# Mean nearest-neighbour distance and density in crystals of two elements

This entry lists 11 crystals of two elements together with their mean nearest-neighbour distance and density, which I obtained from PBEsol calculations in ABINIT 10.8.3. The column with mean atomic mass is taken from the formula, not from any calculation.

```
crystal	structure	mean nearest-neighbour distance (Å)	density (g/cm³)	mean atomic mass (u)
YB12	Fm-3m	1.79	3.5	16.82
LiO	zinc blende	1.89	1.8	11.47
TeO2	P4_32_12	1.93	6.1	53.20
MoB2	P6/mmm	1.96	7.5	39.19
SnO2	Pbcn	2.04	7.0	50.24
KO	P6_3/mmc	2.12	2.6	27.55
Si11Pb	P3m1	2.37	3.4	43.01
Y3O	P6_322	2.42	5.3	70.68
NaS	P6_3/mmc	2.52	2.1	27.52
TiRu	CsCl type	2.64	8.7	74.47
NaIn	Fd-3m	3.17	4.7	68.91
```

Of all entries, TiRu comes out with the highest density (8.7 g/cm³), while LiO has the lowest (1.8 g/cm³). I see the density and the mean atomic mass rising together in most cases: a crystal with a higher density usually has a higher mean atomic mass. An exception I find is MoB2, whose density (7.5 g/cm³) is higher than that of NaIn (4.7 g/cm³) while its mean atomic mass (39.19 u) is lower than that of NaIn (68.91 u). I find NaIn less dense than MoB2 even though its atoms are heavier. This comes from the volume per atom, which is 24.5 Å³ for NaIn and 8.6 Å³ for MoB2.